### Table of lattice parameter a and band gap: crystals of space group P-4

Logged here are 10 crystals of space group P-4 with their lattice parameter a and band gap, computed at the LDA level using VASP. No calculation was needed for the mean atomic mass, which is fixed by the formula.

```
crystal         mean atomic mass (u)   a (Å)  band gap (eV)
Zn4Si3GeN8                     33.15  4.4176           3.15
Ba2Ca2Hf3TiO12                 56.51  5.6017           2.74
Ba2Ca2HfTi3O12                 43.44  5.4989           1.99
Zn4Si3GeP8                     41.64  5.3341           1.15
Ti3Si5C8                       23.76  4.4792           0.95
Zn4Si3GeAs8                    63.61  5.5638           0.71
Hf3Si5C8                       48.25  4.6210           0.39
Zr3Si5C8                       31.89  4.6615           0.28
Zn4Si3GeSb8                    87.03  6.0031           0.15
Ta3Si5C8                       48.71  4.5607           0.00
```

For lattice parameter a, the extremes are Zn4Si3GeSb8 at 6.0031 Å and Zn4Si3GeN8 at 4.4176 Å, the former being the largest and the latter the smallest in the set. Mean atomic mass and lattice parameter a broadly go together here: a higher mean atomic mass usually comes with a larger lattice parameter a. Ta3Si5C8 goes against this: its mean atomic mass is higher than that of Zn4Si3GeP8 (48.71 u against 41.64 u), yet its lattice parameter a is smaller (4.5607 Å against 5.3341 Å). Taking only the 4 crystals that contain carbon gives a mean lattice parameter a of 4.5806 Å. The rest of the table gives 5.4032 Å.